**Work function and density of states near the Fermi level for a set of films that contain palladium**

Below, 7 films that contain palladium are listed together with their work function and density of states near the Fermi level. All values were obtained from calculations with optB88-vdW in CP2K. The geometries were taken from an earlier relaxation with r2SCAN.

```
crystal          crystal structure    film  work function (eV)  DOS within 0.2 eV of the Fermi level (states/eV per atom)
SrPd2Ge2(100)               I4/mmm   6.5 Å               3.757                                                        0.5
TiPdGe(10-10)                P-62m   7.6 Å               4.383                                                        0.8
SrPd2BiP(110)                 I4mm   4.4 Å               3.822                                                        0.5
PdAs2(001)                    Pa-3  12.0 Å               5.099                                                        0.3
Sr2AlPd2(100)                 Fdd2   5.1 Å               2.897                                                        0.6
Pd6Si2Ge(10-10)              P-62m  11.3 Å               4.748                                                        0.3
AlPd(110)                    P2_13  13.7 Å               4.580                                                        0.4
```

A general tendency is observed for the work function to fall as the density of states near the Fermi level rises. One departure is seen for TiPdGe(10-10), whose density of states near the Fermi level of 0.8 states/eV per atom is higher than the 0.5 states/eV per atom of SrPd2Ge2(100), while its work function of 4.383 eV is larger than the 3.757 eV of SrPd2Ge2(100).